**The longitudinal speed of sound, formation energy and Young's modulus of crystals that contain tin**

The table below lists the longitudinal speed of sound, formation energy and Young's modulus of 13 crystals that contain tin. All values were calculated with PET-OMAD-S in UPET.

| crystal | structure | longitudinal speed of sound (km/s) | formation energy (eV/atom) | Young's modulus (GPa) |
|---|---|---|---|---|
| GeSn3Pb3 | Cm | 2.77 | 0.160 | 36.29 |
| PdSn2 | fluorite | 3.53 | -0.442 | 40.67 |
| Li4Cd2GeSnS8 | Pm | 4.24 | -0.869 | 41.60 |
| Au2SnBi | P-6m2 | 2.97 | -0.116 | 55.09 |
| Ge4SnPb | P3m1 | 3.55 | 0.142 | 57.72 |
| Cd3SnTe4 | Imma | 3.32 | -0.280 | 58.84 |
| Sn4TeSeS6 | R3m | 3.74 | -0.368 | 60.07 |
| Sn4TeSe2S | C2/m | 3.63 | -0.395 | 60.33 |
| Si3GeSn3 | Cm | 4.48 | 0.098 | 69.54 |
| Cd2SiSnP4 | I-4 | 5.07 | -0.145 | 84.70 |
| Ag2PdSn | Pmmn | 3.85 | -0.216 | 87.06 |
| Zn2GeSnP4 | I-4 | 5.42 | -0.192 | 103.84 |
| ZnPt6Sn | Fm-3m | 4.15 | -0.368 | 191.44 |

If you compare the formation energy with the longitudinal speed of sound, no clear pattern shows up in this table. The formation energy runs from -0.869 eV/atom for Li4Cd2GeSnS8 up to 0.160 eV/atom for GeSn3Pb3.